This table covers 12 crystals that contain scandium. Their elastic constant C13, elastic constant C33 and volume per atom were calculated with PET-OMat-S using UPET.

| crystal | C13 (GPa) | C33 (GPa) | volume per atom (Å³) |
|---|---|---|---|
| ScVB2O6 (R-3) | 102 | 207.71 | 9.9 |
| Sc2FeNiO6 (R3) | 96 | 210.10 | 11.0 |
| Sc2MnSiN4 (P-6m2) | 94 | 108.68 | 11.6 |
| Sc2InN3 (P-3m1) | 88 | 343.81 | 12.0 |
| Y2Sc5N7 (R-3m) | 82 | 379.92 | 12.4 |
| LaSc2FeO6 (R3) | 93 | 190.33 | 12.7 |
| ScAuC (P6_3mc) | 75 | 121.77 | 15.3 |
| Sc2Ga8Cu (P4/mmm) | 55 | 120.44 | 17.4 |
| ScNbGe2Te2 (P4mm) | 54 | 105.73 | 21.1 |
| ScCuSe2 (I-42d) | 55 | 71.88 | 24.6 |
| ScNbPb4 (I422) | 31 | 95.38 | 26.1 |
| YScSn (I4/mmm) | 38 | 128.14 | 26.7 |

In most cases, a crystal whose elastic constant C13 is higher has a smaller volume per atom. Against the trend, LaSc2FeO6 combines a higher elastic constant C13 than Sc2InN3 (93 GPa versus 88 GPa) with a larger volume per atom (12.7 Å³ versus 12.0 Å³). Among the 3 crystals that contain oxygen, the elastic constant C13 averages 97 GPa. The remaining crystals average 64 GPa.